Point defects in crystals that contain iron: maximum atomic spin moment, change in volume per atom and distance to the site's neighbours

For 11 point defects in crystals that contain iron, the maximum atomic spin moment, change in volume per atom and distance to the site's neighbours were calculated with PBE, using VASP 6.6.1. The results are gathered in the table below.

<table>
<tr><th>crystal</th><th>crystal structure</th><th>defect</th><th>max. spin moment of an atom (μB)</th><th>change in volume (%)</th><th>mean distance to neighbours (Å)</th></tr>
<tr><td>LuFe2</td><td>cubic Laves</td><td>12.5% Sc</td><td>1.798</td><td>−0.9</td><td>2.97</td></tr>
<tr><td>YFe3B4O12</td><td>R32</td><td>4.17% N</td><td>4.058</td><td>−0.4</td><td>1.45</td></tr>
<tr><td>CdFeO2</td><td>R-3m</td><td>12.5% N</td><td>3.694</td><td>0.0</td><td>2.21</td></tr>
<tr><td>Fe</td><td>bcc</td><td>12.5% Li</td><td>2.381</td><td>0.1</td><td>2.45</td></tr>
<tr><td>HfFe2</td><td>cubic Laves</td><td>12.5% Zr</td><td>1.880</td><td>0.3</td><td>2.94</td></tr>
<tr><td>FeCoSi</td><td>P-3m1</td><td>16.7% Ga, −1.2% biaxial strain in the (0001) plane</td><td>2.694</td><td>0.3</td><td>2.58</td></tr>
<tr><td>Sr2FeRuO6</td><td>Fm-3m</td><td>Ga-doped, cell of 40 atoms</td><td>3.549</td><td>0.5</td><td>1.99</td></tr>
<tr><td>MnFe2Co2Ni7</td><td>Pmmm</td><td>14.3% Cu</td><td>3.271</td><td>0.8</td><td>2.54</td></tr>
<tr><td>TiFe2</td><td>P6_3/mmc</td><td>12.5% Mo</td><td>1.601</td><td>3.7</td><td>2.48</td></tr>
<tr><td>Al2FeF9</td><td>P-3m1</td><td>16.7% Sn</td><td>4.063</td><td>5.2</td><td>1.98</td></tr>
<tr><td>BiFeO3</td><td>R3c</td><td>La-doped, cell of 30 atoms</td><td>3.828</td><td>7.5</td><td>2.38</td></tr>
</table>

Among the crystals in the table, Al2FeF9 with 16.7% Sn has the largest maximum atomic spin moment (4.063 μB), and TiFe2 with 12.5% Mo has the smallest maximum atomic spin moment (1.601 μB). There is a tendency in the table for the distance to the site's neighbours to be smaller where the maximum atomic spin moment is larger.

An exception is HfFe2 with 12.5% Zr. Its maximum atomic spin moment (1.880 μB) is larger than that of TiFe2 with 12.5% Mo (1.601 μB), while its distance to the site's neighbours (2.94 Å) is larger than that of TiFe2 with 12.5% Mo (2.48 Å). Likewise, MnFe2Co2Ni7 with 14.3% Cu has a larger maximum atomic spin moment than Fe with 12.5% Li (3.271 μB and 2.381 μB), and still its distance to the site's neighbours is larger, at 2.54 Å for MnFe2Co2Ni7 with 14.3% Cu and 2.45 Å for Fe with 12.5% Li.